## Table of volume per atom, formation energy and density for crystals of three elements

Listed here are 12 crystals of three elements with their volume per atom, formation energy and density. The values come from calculations with SevenNet-0+D3(BJ), run in SevenNet. Only the formula is needed for the mean atomic mass, which is therefore not a result of the calculations.

| crystal | structure | volume per atom (Å³) | formation energy (eV/atom) | mean atomic mass (u) | density (g/cm³) |
|---|---|---|---|---|---|
| HfSi5N8 | F-43m | 9.157 | −1.111 | 31 | 5.582 |
| LuAlO3 | R3c | 10.057 | −3.460 | 50 | 8.254 |
| Y2Zr2O7 | Fd-3m | 13.315 | −3.508 | 43 | 5.354 |
| In3BiO6 | R3 | 13.811 | −1.573 | 65 | 7.808 |
| HfSiO4 | P2 | 16.472 | −3.083 | 45 | 4.546 |
| CdHg4Te5 | I-4m2 | 35.166 | −0.155 | 155 | 7.332 |
| FeTeSe | Pmn2_1 | 18.106 | −0.381 | 87 | 8.022 |
| LaYO3 | P3m1 | 14.957 | −3.563 | 55 | 6.124 |
| SnSiO4 | Pmmm | 10.187 | −2.041 | 35 | 5.727 |
| HfPtS4 | P2/m | 18.820 | −0.999 | 84 | 7.379 |
| BaGa2O4 | P6_322 | 16.205 | −2.287 | 49 | 4.988 |
| HgCdTe2 | Cm | 35.030 | −0.231 | 142 | 6.734 |

Between HfSi5N8, at 9.157 Å³, and CdHg4Te5, at 35.166 Å³, lie all other volumes per atom of the table. A higher mean atomic mass goes, on the whole, with a larger volume per atom. Compared with HfSiO4, In3BiO6 has a higher mean atomic mass, 65 u against 45 u. Even so, its volume per atom of 13.811 Å³ is smaller than that of HfSiO4, 16.472 Å³. Likewise, LuAlO3 has a higher mean atomic mass than Y2Zr2O7 (50 u compared with 43 u), while its volume per atom is smaller, at 10.057 Å³ against 13.315 Å³. A mean volume per atom of 29.434 Å³ holds for the 3 crystals that contain tellurium. For the remaining crystals it is 13.665 Å³.